For 9 films with (11-20) faces we calculated the mean nearest-neighbour distance and surface energy with PET-OMAD-S in UPET, and the results are in the table below.

```
crystal	crystal structure	film	mean nearest-neighbour distance (Å)	surface energy (J/m²)
TaNbC2(11-20)	P-6m2	4.5 Å	2.10	2.577
NbSiC2(11-20)	P6_3mc	8.0 Å	1.90	1.863
Si3Ge2Sn2C3(11-20)	R3m	5.4 Å	1.99	1.023
Si5Pb(11-20)	P3m1	6.0 Å	2.38	0.877
GaIn2P3(11-20)	P3m1	6.1 Å	2.43	0.736
PdSb(11-20)	NiAs type	4.1 Å	2.61	0.730
AlAs(11-20)	wurtzite	18.0 Å	2.44	0.716
PdTe2(11-20)	CdI2 type	4.0 Å	2.57	0.650
MgZnSe2(11-20)	R3m	12.2 Å	2.44	0.408
```

TaNbC2(11-20) comes out with the highest surface energy, at 2.577 J/m², while MgZnSe2(11-20) has the lowest surface energy, at 0.408 J/m². On the whole, the surface energy and the mean nearest-neighbour distance move in opposite directions: a higher surface energy tends to come with a smaller mean nearest-neighbour distance. PdSb(11-20) and MgZnSe2(11-20) do not follow this. The surface energy of PdSb(11-20) is higher (0.730 J/m² versus 0.408 J/m²), but its mean nearest-neighbour distance of 2.61 Å is larger than the 2.44 Å of MgZnSe2(11-20). Crystals that contain carbon (3 of them) have a mean surface energy of 1.821 J/m², compared with 0.686 J/m² for the others.